**A table of band gaps for crystals of space group Pbca**

We calculated the band gaps of 9 crystals of space group Pbca with PBE in VASP 6.6.1, and the results are listed below. Keep in mind that the mean atomic mass column is taken from the formula, not from the calculations.

```
crystal  band gap (eV)  mean atomic mass (u)
ZrO2             3.770                 41.07
NbO2             0.000                 41.63
ZnAs             0.333                 70.15
ZnBi             0.000                137.18
AuSn2            0.000                144.80
CdP              0.548                 71.69
TaO2             0.000                 70.98
TiO2             2.337                 26.62
SnO2             0.934                 50.24
```

A larger band gap mostly goes with a lower mean atomic mass in this table, although the trend is not strict. Not every crystal fits, though. CdP has a larger band gap than NbO2 (0.548 eV against 0.000 eV), yet a higher mean atomic mass (71.69 u against 41.63 u).